### Calculated values of band gap, effective electron mass and formation energy across crystals of space group Pmm2

The table below lists the band gap, effective electron mass and formation energy of 10 crystals of space group Pmm2, calculated with r2SCAN+rVV10 in the unnamed code. The mean atomic mass is derived from the formula alone and is included for reference.

```
crystal     band gap (eV)  electron mass (mₑ)  mean atomic mass (u)  formation energy (eV/atom)
Sr2TaBiO6            1.99                2.81                    66                      -2.657
Ba2HfTiO6            2.80                1.81                    60                      -3.602
HfTi2GeS8            0.41                0.99                    50                      -1.225
HfTa2GeO8            1.07                0.83                    62                      -2.742
TaSn2BiO6            1.87                0.66                    72                      -1.794
NbPb2BiO6            1.59                0.54                    81                      -1.813
MgGe3Sn2O6           0.96                0.52                    48                      -1.433
MgGe4SnO6            0.58                0.42                    44                      -1.412
ZrSn2Pb3O9           2.57                0.41                    73                      -2.015
Cs2MgPbBr6           2.34                0.23                    98                      -1.836
```

The formation energy and the band gap broadly move in opposite directions: crystals with a higher formation energy mostly show a smaller band gap. The tendency does not hold for Cs2MgPbBr6 and HfTa2GeO8. The formation energy is -1.836 eV/atom for Cs2MgPbBr6 and -2.742 eV/atom for HfTa2GeO8, while the band gap is 2.34 eV and 1.07 eV respectively, so the band gap of Cs2MgPbBr6 is larger. In terms of band gap, the extremes are Ba2HfTiO6 (2.80 eV) and HfTi2GeS8 (0.41 eV).